# Crystals of space group P4/mmm that contain lead and their calculated Young's modulus, formation energy and Debye temperature

We calculated the Young's modulus, formation energy and Debye temperature of 13 crystals of space group P4/mmm that contain lead with MACE-MPA-0, using MACE 0.3.16, and the results are collected in the following table.

```
crystal     Young's modulus (GPa)  formation energy (eV/atom)  elastic Debye temperature (K)
CaAl2PbO6                   158.4                     -2.3621                          477.4
BaHf2PbO6                   229.3                     -3.1150                          427.4
TiRuPb2O6                   178.2                     -1.7551                          398.4
TiTaPb2O6                   183.6                     -2.3609                          387.5
Ba3ZrPb2O9                  156.1                     -2.3457                          380.8
ZrTaPb2O6                   151.5                     -2.3884                          343.9
CuPbO2                       99.6                     -0.8598                          282.9
Ge2SnPbSe4                   63.4                     -0.3055                          221.4
Li2SnPb                      36.7                     -0.2937                          176.0
Cs2SnPbCl6                   27.5                     -1.6070                          171.0
CuPbTe2                      42.3                      0.0301                          157.6
SrSnPb2                      44.4                     -0.3600                          152.6
LaPbBi2                      22.5                     -0.5456                           94.9
```

The highest formation energy in the table is that of CuPbTe2, at 0.0301 eV/atom, whereas BaHf2PbO6, at -3.1150 eV/atom, has the lowest. Crystals with a higher formation energy tend to have a lower Debye temperature. Not all crystals follow this pattern. The formation energy is higher for TiRuPb2O6 (-1.7551 eV/atom) than for ZrTaPb2O6 (-2.3884 eV/atom), whereas the Debye temperature of TiRuPb2O6 (398.4 K) is higher than that of ZrTaPb2O6 (343.9 K). A further exception is found for Li2SnPb and LaPbBi2. Although Li2SnPb has the higher formation energy (-0.2937 eV/atom against -0.5456 eV/atom), its Debye temperature is higher than that of LaPbBi2 (176.0 K against 94.9 K). For the 7 crystals that contain oxygen, the mean formation energy amounts to -2.1696 eV/atom. The remaining crystals average -0.5136 eV/atom.